**Calculated Young's modulus and elastic constant C12 of crystals of three elements**

The following table contains Young's modulus and elastic constant C12 for 14 crystals of three elements. The values were calculated with MACE 0.3.16 at the MACE-MPA-0+D3(BJ) level.

```
crystal   structure  Young's modulus (GPa)  C12 (GPa)
ZrHf3O8        R-3m                    282     154.60
ScAlO3     P6_3/mmc                    268     148.85
Sc4GaN5        R-3m                    358     123.52
TaAgN2         R-3m                    178     122.76
MgSn7O8        I4mm                     60      81.63
Ga6As5N        P3m1                     75      65.31
Zn4TeSe3        R3m                     61      42.31
AlInBi2       F-43m                     26      37.86
NaTlSe2        R-3m                     43      36.77
LiAgCl2      P4/mmm                     34      33.57
KSbS2          R-3m                     55      28.07
Hf2SeS3        P3m1                     62      26.56
LiInSe2       P-4m2                     39      17.50
Cs3AgO     P6_3/mmc                     22       6.73
```

Of all entries, the elastic constant C12 is highest for ZrHf3O8 (154.60 GPa) and lowest for Cs3AgO (6.73 GPa). Where the Young's modulus is higher, the elastic constant C12 is, as a rule, higher too. This tendency is not followed by Hf2SeS3 and AlInBi2. Although Hf2SeS3 has the higher Young's modulus (62 GPa against 26 GPa), its elastic constant C12 is lower (26.56 GPa against 37.86 GPa). The 4 crystals that contain selenium have a mean elastic constant C12 of 30.79 GPa, the others one of 80.29 GPa.